I used GPAW with PBE to calculate the surface energy and mean nearest-neighbour distance of 13 films that contain barium. The table collects the results.

| crystal | crystal structure | film | surface energy (J/m²) | mean nearest-neighbour distance (Å) |
|---|---|---|---|---|
| Ba2AgAuBi2(11-20) | P-6m2 | 7.5 Å | 0.556 | 3.034 |
| BaCaF4(11-20) | R-3m | 6.3 Å | 0.392 | 2.393 |
| BaCu(10-10) | P6_3/mmc | 11.7 Å | 0.564 | 2.874 |
| BaSe(001) | rock salt | 16.7 Å | 0.285 | 3.289 |
| BaZn2Ga2(100) | P4/nmm | 6.8 Å | 0.721 | 2.783 |
| BaPSe3(010) | P2_1/c | 4.1 Å | 0.358 | 2.442 |
| BaAl2Si2(010) | Pnma | 6.4 Å | 0.797 | 2.633 |
| BaAl4(100) | I4/mmm | 4.6 Å | 0.813 | 2.848 |
| BaPtSb(11-20) | P-6m2 | 6.9 Å | 0.729 | 2.905 |
| BaPtGe(001) | P2_13 | 6.8 Å | 0.807 | 2.650 |
| BaCdSbF(100) | P4/nmm | 4.6 Å | 0.427 | 2.695 |
| Ba2SO(11-20) | P3m1 | 4.6 Å | 0.225 | 2.577 |
| Ba2Ge(010) | Pnma | 8.2 Å | 0.435 | 3.241 |

In these data the mean nearest-neighbour distance shows no clear dependence on the surface energy. The surface energy of BaAl4(100), 0.813 J/m², is the highest in the table, and that of Ba2SO(11-20), 0.225 J/m², is the lowest.